Each row is one of 6 crystals of space group P-6, with its calculated band gap and mean nearest-neighbour distance. The method was PBE, and the program was CP2K.

| crystal | band gap (eV) | mean nearest-neighbour distance (Å) |
|---|---|---|
| CdW6SnSe6 | 0.00 | 2.746 |
| Ta3Ir3SiGe2 | 0.00 | 2.520 |
| Ta2NbN3 | 0.00 | 2.082 |
| Zr3Sn3N8 | 0.97 | 2.067 |
| Hf3Sn3N8 | 1.03 | 2.044 |
| Ti3Sn3N8 | 1.44 | 1.964 |

Sort the rows by mean nearest-neighbour distance, and the band gap mostly falls. Compare Ta2NbN3 (mean nearest-neighbour distance 2.082 Å, band gap 0.00 eV) with Zr3Sn3N8 (mean nearest-neighbour distance 2.067 Å, band gap 0.97 eV). The mean nearest-neighbour distance is nearly equal, the band gap is not.

Measured band gaps are usually larger than those from PBE.